## Calculated minimum direct gaps for crystals of three elements

The table below lists the minimum direct gaps of 8 crystals of three elements, which I calculated with revPBE in ABINIT. I did not relax the structures in this step. They had been relaxed with PBE+D3(BJ) beforehand. Unlike the calculated columns, the mean atomic mass needs nothing beyond the formula.

```
crystal  structure  minimum direct gap (eV)  mean atomic mass (u)
AlHO2         Pnnm                    6.283                 15.00
AlHO2       Pmn2_1                    6.097                 15.00
AlHO2         Pmmn                    5.250                 15.00
WMoS4           Pm                    1.605                 68.01
BiSeCl        Pnma                    1.793                107.80
AlHO2         Pnma                    6.031                 15.00
AlHO2       Cmc2_1                    5.686                 15.00
BiSCl         Pnma                    1.949                 92.16
```

Of all entries, AlHO2 (Pnnm) shows the largest minimum direct gap (6.283 eV), while WMoS4 shows the smallest minimum direct gap (1.605 eV). In general, a larger minimum direct gap goes with a lower mean atomic mass in this set, with some exceptions.

One exception is BiSeCl: its minimum direct gap is larger than that of WMoS4 (1.793 eV against 1.605 eV), yet its mean atomic mass is higher (107.80 u against 68.01 u). Taking only the 5 crystals that contain oxygen, I get a mean minimum direct gap of 5.869 eV, compared with 1.782 eV for all other entries.